### The defect formation energy, maximum gap near the Fermi level and maximum shift of a host atom of point defects in crystals that contain aluminium from calculation

Collected below are the defect formation energy, maximum gap near the Fermi level and maximum shift of a host atom of 8 point defects in crystals that contain aluminium, obtained from PBE calculations carried out with VASP.

<table>
<tr><th>crystal</th><th>crystal structure</th><th>defect</th><th>defect formation energy (eV)</th><th>max. gap near the Fermi level (eV)</th><th>max. shift of a host atom (Å)</th></tr>
<tr><td>AlInCu2O4</td><td>Pnnm</td><td>In vacancy, cell of 31 atoms</td><td>5.1</td><td>0.767</td><td>0.1</td></tr>
<tr><td>GaAlP2</td><td>R3m</td><td>Ga interstitial, cell of 29 atoms</td><td>3.5</td><td>0.794</td><td>0.3</td></tr>
<tr><td>Al2SbAs</td><td>R3m</td><td>As-on-Al antisite (next to 3 As and 1 Sb), cell of 28 atoms</td><td>1.6</td><td>0.833</td><td>0.2</td></tr>
<tr><td>AlInO3</td><td>Cm</td><td>In-on-Al antisite (6-fold site), cell of 30 atoms</td><td>3.5</td><td>1.658</td><td>0.3</td></tr>
<tr><td>Al2GaInO6</td><td>R3</td><td>O vacancy (3-fold site), cell of 39 atoms</td><td>4.8</td><td>2.316</td><td>0.5</td></tr>
<tr><td>Al2Ga2GeO8</td><td>C2/m</td><td>Ge-on-Ga antisite, cell of 26 atoms</td><td>2.4</td><td>2.360</td><td>0.1</td></tr>
<tr><td>AlGa3O6</td><td>Cm</td><td>O vacancy (site 5 of 6), cell of 29 atoms</td><td>5.3</td><td>2.387</td><td>0.6</td></tr>
<tr><td>GaAlN2</td><td>P3m1</td><td>Al-on-Ga antisite (site 2 of 2), cell of 32 atoms</td><td>-1.9</td><td>2.730</td><td>0.1</td></tr>
</table>

The maximum gap near the Fermi level ranges from 0.767 eV for the In vacancy in AlInCu2O4 to 2.730 eV for the Al-on-Ga antisite in GaAlN2. In this set, knowing the maximum gap near the Fermi level of a crystal says little about its defect formation energy.

The defects are neutral, and their energies refer to atoms exchanged with the pure elements.